### Band gap and volume per atom calculated for crystals that contain zirconium

Listed below are the band gap and volume per atom of 8 crystals that contain zirconium. The values were calculated with VASP at the r2SCAN+D3(BJ) level. The mean atomic mass is not a calculated result but follows directly from the chemical formula.

```
crystal            band gap (eV)  mean atomic mass (u)  volume per atom (Å³)
ZrSi3S8 (C2/m)               0.5                 36.00                 19.36
ZrNCl (R-3m)                 2.1                 46.89                 17.22
Zr3SnS8 (Cm)                 0.4                 54.07                 23.04
ZrSeS (P6_3mc)               1.0                 67.42                 24.40
ZrSnSe3S (Pm)                0.0                 79.82                 25.54
ZrTe2 (CdI2 type)            0.0                115.47                 30.73
ZrHf2Te4SeS (Cm)             0.0                118.85                 29.01
ZrHfTa2Te8 (P2/m)            0.0                137.70                 28.73
```

A mean band gap of 0.0 eV is found for the 3 crystals that contain tellurium, and of 0.8 eV for the others. As a general tendency, crystals whose band gap is larger have a smaller volume per atom. One counterexample is found in ZrSeS, whose band gap is larger than that of ZrSi3S8 (1.0 eV against 0.5 eV) while its volume per atom is larger (24.40 Å³ against 19.36 Å³).